None of the numbers below were measured. The work function and surface energy of these 11 films that contain gold were calculated with PBEsol in VASP.

```
crystal,crystal structure,film,work function (eV),surface energy (J/m²)
Au3Pd(100),I4/mmm,4.1 Å,5.5,1.43
AgAuPt2(010),C2/m,5.6 Å,5.1,1.85
AgAu5(110),C2/m,10.9 Å,5.0,1.28
InAu3(100),I4/mmm,4.1 Å,4.6,0.95
AuPdSn2(11-20),P-3m1,8.3 Å,4.5,0.99
AlGaAu(11-20),R-3m,4.3 Å,4.5,1.06
CuAuSb2(10-10),P-3m1,14.8 Å,4.4,0.55
ScAu2(100),I4/mmm,3.5 Å,4.4,1.69
CuAuSn2(10-10),P-3m1,7.3 Å,4.3,0.86
In2Au3Sb(010),C2/m,7.9 Å,4.2,0.39
Li2GaAu(110),F-43m,8.7 Å,3.9,0.90
```

A larger work function mostly comes with a higher surface energy. Not every crystal fits. InAu3(100) has a work function of 4.6 eV and ScAu2(100) one of 4.4 eV, so the work function of InAu3(100) is larger. Yet the surface energy of InAu3(100) is lower: 0.95 J/m² against 1.69 J/m². No crystal in the table exceeds the work function of Au3Pd(100), at 5.5 eV, and none falls below that of Li2GaAu(110), at 3.9 eV.